Crystals of space group I-4m2: Fermi velocity and density of states near the Fermi level

Here we compare 10 crystals of space group I-4m2. For each, the table gives the Fermi velocity and density of states near the Fermi level. These were calculated with WC, using SIESTA 5.4.2.

| crystal | mean Fermi velocity (×10⁵ m/s) | DOS within 0.2 eV of the Fermi level (states/eV per atom) |
|---|---|---|
| MnFePd2 | 3.052 | 0.67 |
| MnFePt2 | 3.313 | 0.67 |
| InNiAu2 | 6.570 | 0.50 |
| InSi | 10.414 | 0.48 |
| PtSi | 7.536 | 0.47 |
| GaSi | 11.702 | 0.43 |
| SiSn | 12.516 | 0.41 |
| TiSi | 3.930 | 0.40 |
| SiGe | 13.175 | 0.37 |
| InAgAu2 | 11.211 | 0.29 |

Among the crystals that contain silicon, 6 in all, the mean density of states near the Fermi level is 0.43 states/eV per atom. Among the remaining ones it is 0.53 states/eV per atom. A higher Fermi velocity usually means a lower density of states near the Fermi level in this table. The link is a tendency, not an exact one. InSi and TiSi do not fit the tendency. InSi has a higher Fermi velocity (10.414 ×10⁵ m/s, against 3.930 ×10⁵ m/s for TiSi). Its density of states near the Fermi level is higher all the same (0.48 states/eV per atom, against 0.40 states/eV per atom). We see the same break with SiSn and InAgAu2. For SiSn, the Fermi velocity is 12.516 ×10⁵ m/s. For InAgAu2, it is 11.211 ×10⁵ m/s. So SiSn has the higher Fermi velocity of the two. Still, its density of states near the Fermi level is higher: 0.41 states/eV per atom for SiSn and 0.29 states/eV per atom for InAgAu2.